Results for crystals of space group C2: maximum zone-centre phonon frequency without LO shift and band gap

Using the unnamed code at the PBEsol level, we calculated the maximum zone-centre phonon frequency without LO shift and band gap of 14 crystals of space group C2. The table summarizes the results.

\begin{tabular}{lrr}
\hline
crystal & max. phonon at Γ, no LO shift (cm⁻¹) & band gap (eV) \\
\hline
V2ZnO6 & 985.1 & 2.55 \\
TiTaSi2Ge2 & 376.4 & 0.00 \\
RbCuH2O2 & 3554.3 & 2.26 \\
TaNb3P4 & 410.1 & 0.00 \\
Si3CO8 & 1171.6 & 5.83 \\
TaSi5Ge6 & 382.5 & 0.00 \\
Si5Sn7 & 413.5 & 0.15 \\
Mg2Cd2Te3Se & 272.1 & 1.37 \\
Cu2B2Te3S & 595.8 & 0.76 \\
HfSiO4 & 1145.7 & 4.60 \\
Nb3AsP2 & 403.0 & 0.00 \\
In2Ag2TeSe3 & 200.0 & 0.00 \\
Al2Ag2SeS3 & 430.9 & 1.62 \\
Y2TaNbO8 & 802.5 & 3.65 \\
\hline
\end{tabular}

In most cases, the band gap is larger where the maximum zone-centre phonon frequency without LO shift is higher. Compared with Mg2Cd2Te3Se, TaNb3P4 has a higher maximum zone-centre phonon frequency without LO shift, 410.1 cm⁻¹ against 272.1 cm⁻¹, and nevertheless a smaller band gap, 0.00 eV against 1.37 eV. Likewise, RbCuH2O2 combines a higher maximum zone-centre phonon frequency without LO shift than HfSiO4 (3554.3 cm⁻¹ vs. 1145.7 cm⁻¹) with a smaller band gap (2.26 eV vs. 4.60 eV). The 5 crystals that contain oxygen have a mean band gap of 3.78 eV, the others one of 0.43 eV.

Band gaps calculated with PBEsol are usually smaller than measured values.